We calculated the maximum zone-centre phonon frequency without LO shift, minimum optical phonon frequency and mean nearest-neighbour distance of 16 crystals of space group Cm that contain germanium with MACE-MPA-0 in MACE. The table collects the results.

```json
[
  {"crystal": "SiGe4C5", "max. phonon at Γ, no LO shift (cm⁻¹)": 830, "min. optical phonon at Γ (cm⁻¹)": 102.5, "mean nearest-neighbour distance (Å)": 1.8657},
  {"crystal": "MgGeO3", "max. phonon at Γ, no LO shift (cm⁻¹)": 765, "min. optical phonon at Γ (cm⁻¹)": 102.4, "mean nearest-neighbour distance (Å)": 1.8515},
  {"crystal": "Ti4SiGe3", "max. phonon at Γ, no LO shift (cm⁻¹)": 318, "min. optical phonon at Γ (cm⁻¹)": 98.8, "mean nearest-neighbour distance (Å)": 2.5724},
  {"crystal": "GeSnO3", "max. phonon at Γ, no LO shift (cm⁻¹)": 823, "min. optical phonon at Γ (cm⁻¹)": 57.9, "mean nearest-neighbour distance (Å)": 1.9101},
  {"crystal": "Zr3GeSn2", "max. phonon at Γ, no LO shift (cm⁻¹)": 221, "min. optical phonon at Γ (cm⁻¹)": 51.2, "mean nearest-neighbour distance (Å)": 2.8124},
  {"crystal": "Al2SiGeO7", "max. phonon at Γ, no LO shift (cm⁻¹)": 1081, "min. optical phonon at Γ (cm⁻¹)": 43.8, "mean nearest-neighbour distance (Å)": 1.7146},
  {"crystal": "Cu2GeTe3", "max. phonon at Γ, no LO shift (cm⁻¹)": 194, "min. optical phonon at Γ (cm⁻¹)": 39.1, "mean nearest-neighbour distance (Å)": 2.5875},
  {"crystal": "Sc2Ge2Te5", "max. phonon at Γ, no LO shift (cm⁻¹)": 181, "min. optical phonon at Γ (cm⁻¹)": 22.1, "mean nearest-neighbour distance (Å)": 2.8365},
  {"crystal": "Ge2Bi2Te5", "max. phonon at Γ, no LO shift (cm⁻¹)": 156, "min. optical phonon at Γ (cm⁻¹)": -84.8, "mean nearest-neighbour distance (Å)": 2.8821},
  {"crystal": "Ge2Bi2Se5", "max. phonon at Γ, no LO shift (cm⁻¹)": 180, "min. optical phonon at Γ (cm⁻¹)": -85.7, "mean nearest-neighbour distance (Å)": 2.6783},
  {"crystal": "Ti8Si5Ge3", "max. phonon at Γ, no LO shift (cm⁻¹)": 392, "min. optical phonon at Γ (cm⁻¹)": -107.0, "mean nearest-neighbour distance (Å)": 2.5351},
  {"crystal": "Ge2Bi2S5", "max. phonon at Γ, no LO shift (cm⁻¹)": 245, "min. optical phonon at Γ (cm⁻¹)": -109.6, "mean nearest-neighbour distance (Å)": 2.5305},
  {"crystal": "ZrHfSiGeO8", "max. phonon at Γ, no LO shift (cm⁻¹)": 775, "min. optical phonon at Γ (cm⁻¹)": -185.9, "mean nearest-neighbour distance (Å)": 1.8802},
  {"crystal": "SiGe2PbTe5", "max. phonon at Γ, no LO shift (cm⁻¹)": 241, "min. optical phonon at Γ (cm⁻¹)": -192.8, "mean nearest-neighbour distance (Å)": 2.7626},
  {"crystal": "MgCoGe2N4", "max. phonon at Γ, no LO shift (cm⁻¹)": 785, "min. optical phonon at Γ (cm⁻¹)": -208.6, "mean nearest-neighbour distance (Å)": 1.8780},
  {"crystal": "SiGe2PbS5", "max. phonon at Γ, no LO shift (cm⁻¹)": 379, "min. optical phonon at Γ (cm⁻¹)": -323.5, "mean nearest-neighbour distance (Å)": 2.3859}
]
```

Ge2Bi2Te5 has the largest mean nearest-neighbour distance in the table (2.8821 Å), and Al2SiGeO7 has the smallest mean nearest-neighbour distance (1.7146 Å). The crystals with a higher maximum zone-centre phonon frequency without LO shift mostly have a smaller mean nearest-neighbour distance. One exception is GeSnO3, whose maximum zone-centre phonon frequency without LO shift (823 cm⁻¹) is higher than that of MgGeO3 (765 cm⁻¹) while its mean nearest-neighbour distance (1.9101 Å) is larger than that of MgGeO3 (1.8515 Å).

Negative frequencies in the table denote imaginary modes, indicating that the structure is not stable in this form. Not all of these crystals are necessarily accessible in practice. Some exist only on paper, and the calculations do not settle this.